Computed density and mean nearest-neighbour distance for crystals that contain silicon

For 13 crystals that contain silicon, the table lists density and mean nearest-neighbour distance. These are calculated values, obtained with PBEsol in ABINIT. Unlike the other values, the mean atomic mass does not depend on the calculations, only on the formula.

| crystal | density (g/cm³) | mean atomic mass (u) | mean nearest-neighbour distance (Å) |
|---|---|---|---|
| Si2C (P3m1) | 2.99 | 22.7 | 1.96 |
| Si3GeO8 (P-4m2) | 2.20 | 23.7 | 1.62 |
| ZrSiO4 (P6_3mc) | 2.18 | 30.6 | 1.68 |
| ZrHfSi2O8 (I-4m2) | 5.83 | 37.8 | 1.71 |
| CoSi (rock salt) | 5.89 | 43.5 | 2.31 |
| HfSiO4 (R-3m) | 8.14 | 45.1 | 1.95 |
| Nb2SiC (P-6m2) | 6.89 | 56.5 | 2.35 |
| ZrSi (CsCl type) | 5.61 | 59.7 | 2.84 |
| TaMoSi3Ge (Amm2) | 8.44 | 72.3 | 2.65 |
| SiSn (R-3m) | 4.56 | 73.4 | 2.54 |
| ZrRuSi (half-Heusler) | 6.77 | 73.5 | 2.60 |
| HfSi (Cmmm) | 10.09 | 103.3 | 2.72 |
| OsSi (CsCl type) | 14.35 | 109.2 | 2.54 |

The mean nearest-neighbour distance is largest for ZrSi, at 2.84 Å, and smallest for Si3GeO8, at 1.62 Å. Broadly, the larger the mean nearest-neighbour distance, the higher the mean atomic mass, though the rule is not strict. There are exceptions, such as ZrSi compared with OsSi. The mean nearest-neighbour distance is larger for ZrSi, at 2.84 Å rather than 2.54 Å, and yet the mean atomic mass is lower, at 59.7 u rather than 109.2 u.